# The gap between filled and empty levels and maximum shift of a host atom of point defects in crystals that contain oxygen

This table gathers the gap between filled and empty levels and maximum shift of a host atom of 14 point defects in crystals that contain oxygen, all computed at the PBE level with VASP.

```
crystal     crystal structure                                             defect  gap between filled and empty levels (eV)  max. shift of a host atom (Å)
Tl2O3                    R-3c                  Tl interstitial, cell of 31 atoms                                     0.000                           2.40
Sr2ZrSnO6                I4/m                       Zr vacancy, cell of 39 atoms                                     0.000                           0.17
TiO2                     Pbcn                   H interstitial, cell of 25 atoms                                     0.000                           0.26
Li2BiAsO6                  R3                Li-on-As antisite, cell of 40 atoms                                     0.000                           0.37
Zr3HfO8                 I-42m         Zr vacancy (site 1 of 2), cell of 23 atoms                                     0.000                           0.25
LaYNb2O8                   C2                  La interstitial, cell of 25 atoms                                     0.000                           0.51
LiAg3O2                  Ibam         Ag vacancy (8-fold site), cell of 23 atoms                                     0.000                           0.14
Mg4ZnO5                  R-3m         Mg vacancy (site 2 of 2), cell of 39 atoms                                     0.000                           0.16
HfTiO4                   P2_1          O vacancy (site 3 of 4), cell of 23 atoms                                     0.022                           0.17
Zr2HfTiO8                 I-4                  Zr interstitial, cell of 25 atoms                                     0.207                           0.29
Mg3Zn2CdO6               P3m1  Cd-on-Zn antisite (site 1 of 2), cell of 36 atoms                                     0.916                           0.19
Mg2Zn3O5                  R3m  Mg-on-Zn antisite (site 1 of 3), cell of 30 atoms                                     1.521                           0.04
Ga2O3                    R-3c                   O interstitial, cell of 41 atoms                                     1.771                           0.74
SiO2                 P4_12_12                        O vacancy, cell of 23 atoms                                     5.551                           0.78
```

Among these crystals, the Tl interstitial in Tl2O3 has the largest maximum shift of a host atom, at 2.40 Å, and the Mg-on-Zn antisite in Mg2Zn3O5 the smallest, at 0.04 Å. In this table, the maximum shift of a host atom and the gap between filled and empty levels show no clear relation to each other.